### Calculated substitution energy and maximum atomic spin moment of point defects in crystals that contain magnesium

Using the unnamed code with r2SCAN+D3(BJ)-ATM, we computed the substitution energy and maximum atomic spin moment for a set of 11 point defects in crystals that contain magnesium, listed in the table that follows.

```
crystal    crystal structure                      defect  substitution energy (eV)  max. spin moment of an atom (μB)
Mg3Nb6O11              P-3m1  Mo-doped, cell of 40 atoms                      1.49                             0.580
MgInAg2F7               Imma  Cd-doped, cell of 44 atoms                      2.55                             0.310
MgAlInSe4                I-4  Ge-doped, cell of 56 atoms                      2.84                             0.171
MgGeP2                 I-42d  Bi-doped, cell of 40 atoms                      3.42                             0.167
Mg2GeO4               spinel  Bi-doped, cell of 56 atoms                      3.55                             0.180
MgO2                    Pa-3  Na-doped, cell of 48 atoms                      4.42                             0.061
MgSb2O6             P4_2/mnm   N-doped, cell of 36 atoms                      4.65                             0.697
MgSiO3                  Cmcm   B-doped, cell of 60 atoms                      5.34                             0.502
MgZnO2                Pmc2_1  Ag-doped, cell of 32 atoms                      6.81                             0.317
MgWO4                   P2/c  Ag-doped, cell of 24 atoms                      7.00                             0.492
MgAl2O4                 Cmcm   H-doped, cell of 70 atoms                      8.02                             0.098
```

H-doped MgAl2O4 stands out with the highest substitution energy in the table (8.02 eV), and Mo-doped Mg3Nb6O11 has the lowest substitution energy (1.49 eV). We see no clear connection between the maximum atomic spin moment and the substitution energy across these crystals. For the 8 entries that contain oxygen, the mean substitution energy comes to 5.16 eV, while the remaining crystals average 2.94 eV. The energies below are for neutral defects, taking the pure elements as the source and sink of atoms.